# Summary of Fermi velocity and mean nearest-neighbour distance for crystals of space group R-3m that contain copper

The table lists the Fermi velocity and mean nearest-neighbour distance of 11 crystals of space group R-3m that contain copper, calculated with PBE in CP2K 2026.2.

| crystal | mean Fermi velocity (×10⁵ m/s) | mean nearest-neighbour distance (Å) |
|---|---|---|
| TiCuO2 | 2.761 | 1.941 |
| CuMo | 5.784 | 2.677 |
| TaCu | 5.259 | 2.801 |
| CuW | 5.753 | 2.704 |
| NbCu | 5.263 | 2.765 |
| MgCuO2 | 1.315 | 2.137 |
| CuSn | 11.768 | 2.795 |
| TiCu | 3.243 | 2.725 |
| GaCuTe2 | 6.480 | 2.836 |
| LaCu2Si | 4.898 | 2.605 |
| CuIr | 3.677 | 2.646 |

Where the mean nearest-neighbour distance was larger, the Fermi velocity was usually higher too. One exception was TaCu: its mean nearest-neighbour distance was larger than that of CuMo (2.801 Å against 2.677 Å), yet its Fermi velocity was lower (5.259 ×10⁵ m/s against 5.784 ×10⁵ m/s). With almost equal mean nearest-neighbour distance (2.801 Å for TaCu, 2.795 Å for CuSn), the two differed clearly in Fermi velocity, at 5.259 ×10⁵ m/s and 11.768 ×10⁵ m/s. The smallest mean nearest-neighbour distance in the table belonged to TiCuO2 (1.941 Å), the largest to GaCuTe2 (2.836 Å).